## Computed band gap and electron affinity of films that contain chlorine

The table below lists the band gap and electron affinity of 7 films that contain chlorine, all calculated with PBEsol in GPAW.

```
crystal          crystal structure                     film  band gap (eV)  electron affinity (eV)
K5Br2Cl3(100)                 Immm                    9.0 Å            4.2                     1.5
CsNiCl3(11-20)            P6_3/mmc                   14.2 Å            0.6                     4.7
CsCl(110)                CsCl type                    8.6 Å            4.4                     1.0
KAuCl2(001)                      –  12 Å, Au at the surface            0.7                     6.0
NaAsClF5(001)                    –   8 Å, Cl at the surface            3.7                     4.5
Cs5RbCl6(10-10)              P-3m1                   12.6 Å            3.3                     2.1
Sr2Ca2H7Cl(010)                  –  14 Å, Cl at the surface            3.0                     2.5
```

KAuCl2(001) has the largest electron affinity in the table, at 6.0 eV, while CsCl(110) has the smallest electron affinity, at 1.0 eV. Broadly speaking, crystals whose electron affinity is larger mostly have a smaller band gap. One exception is KAuCl2(001) against CsNiCl3(11-20): KAuCl2(001) has the larger electron affinity (6.0 eV against 4.7 eV), yet its band gap is larger, at 0.7 eV compared with 0.6 eV.